The table lists band gaps for 20 crystals that contain barium, calculated with TPSS in VASP. Before the property calculations, each structure was relaxed with PBEsol. Mean atomic masses come from the chemical formulas, not from the calculations.

| crystal | structure | band gap (eV) | mean atomic mass (u) |
|---|---|---|---|
| BaPb | Cmcm | 0.00 | 172 |
| Ba2CdHgTe4 | Pmn2_1 | 1.05 | 137 |
| BaSn | Cmcm | 0.00 | 128 |
| Ba2CdHgS4 | Pmn2_1 | 1.58 | 89 |
| BaIn2Si2 | P4mm | 0.00 | 85 |
| BaPbO3 | cubic perovskite | 0.00 | 79 |
| BaBi2Cl8 | C2/m | 2.91 | 76 |
| Ba2LaTaO6 | C2/m | 3.74 | 69 |
| Ba2ZrPbO6 | P4/mmm | 0.67 | 67 |
| BaLa2Cl8 | C2/m | 4.35 | 64 |
| BaSrNbBiO6 | I-4 | 2.31 | 62 |
| Ba2HfTiO6 | Fm-3m | 2.54 | 60 |
| BaSrFeBiO6 | F-43m | 0.00 | 59 |
| BaAl4 | I4/mmm | 0.00 | 49 |
| BaNi2Sb2O8 | R-3 | 0.48 | 48 |
| BaTi2SnO6 | Fm-3m | 1.46 | 45 |
| BaSrVGaO6 | F-43m | 1.53 | 44 |
| BaSO3 | P2_1/m | 4.57 | 43 |
| BaMgAg2P2O8 | P-3m1 | 2.28 | 41 |
| BaTi3O6 | P4/mmm | 0.00 | 38 |

The 3 crystals that contain lead have a mean band gap of 0.22 eV, the others one of 1.69 eV. A plot of mean atomic mass against band gap for these crystals would show scatter rather than a trend.